**Computed ionisation energy, energy above the bulk, electron affinity and layer spacing for sheets that contain nitrogen**

We calculated the ionisation energy, energy above the bulk, electron affinity and layer spacing of 10 sheets that contain nitrogen. The calculations used rev-vdW-DF2 and were run in VASP.

\begin{tabular}{lrrrrr}
\hline
crystal & form & ionisation energy (eV) & energy above the bulk (J/m²) & electron affinity (eV) & layer spacing (Å) \\
\hline
Ge2BrN & 2 layers & 5.518 & 0.27 & 4.561 & 10.69 \\
ZrNCl & 2 layers & 6.770 & 0.23 & 4.944 & 9.22 \\
LiH2NO3 & 2 layers & 5.853 & 0.62 & 3.377 & 7.15 \\
AlPN2 & 2 layers & 5.951 & 0.28 & 4.435 & 6.63 \\
AsN & 3 layers & 5.112 & 0.39 & 3.657 & 5.11 \\
B2AsN & 2 layers & 5.443 & 0.30 & 4.022 & 4.48 \\
AgNO2 & 2 layers & 6.724 & 0.36 & 5.717 & 3.59 \\
B3P2N & 2 layers & 4.659 & 0.40 & 4.302 & 3.45 \\
BN & 4 layers & 5.861 & 0.39 & 2.207 & 3.26 \\
InB2N3 & 3 layers & 5.624 & 0.43 & 3.541 & 3.20 \\
\hline
\end{tabular}

The energy above the bulk is highest for LiH2NO3 (0.62 J/m²) and lowest for ZrNCl (0.23 J/m²). Crystals with a larger electron affinity mostly have a lower energy above the bulk. An exception to the trend: AgNO2 has a larger electron affinity than Ge2BrN (5.717 eV against 4.561 eV), but a higher energy above the bulk (0.36 J/m² against 0.27 J/m²).